Mean nearest-neighbour distance, formation energy and density of crystals of two elements: calculated values

The table lists the mean nearest-neighbour distance, formation energy and density of 7 crystals of two elements, calculated with MACE-MPA-0 in MACE. Values of the mean atomic mass were taken from the formula of each crystal rather than from the calculations.

| crystal | structure | mean nearest-neighbour distance (Å) | formation energy (eV/atom) | density (g/cm³) | mean atomic mass (u) |
|---|---|---|---|---|---|
| SiGe | Iba2 | 2.400 | 0.1562 | 4.22 | 50.36 |
| Zr2Zn | I4/mmm | 2.927 | −0.1993 | 6.74 | 82.61 |
| ZrNi | Cmcm | 2.652 | −0.4540 | 7.39 | 74.96 |
| TiO2 | Pbcn | 1.874 | −3.1738 | 4.18 | 26.62 |
| In4Cu | Ccce | 2.768 | 0.0121 | 7.28 | 104.57 |
| CaPd | CsCl type | 3.054 | −0.6846 | 5.55 | 73.25 |
| Ga3Te4 | Fd-3m | 2.744 | −0.2258 | 5.83 | 102.80 |

A higher density was, as a rule, accompanied by a higher mean atomic mass. Against this tendency, the density of ZrNi (7.39 g/cm³) exceeded that of Ga3Te4 (5.83 g/cm³), while the mean atomic mass of ZrNi, at 74.96 u, was lower than that of Ga3Te4, at 102.80 u. The lower density of Ga3Te4 compared with ZrNi, despite its heavier atoms, followed from its larger volume per atom, 29.27 Å³ against 16.84 Å³. Density equals mean atomic mass over volume per atom, so the larger volume more than offset the heavier atoms. Among these crystals, the density was highest for ZrNi, with 7.39 g/cm³, and lowest for TiO2, with 4.18 g/cm³.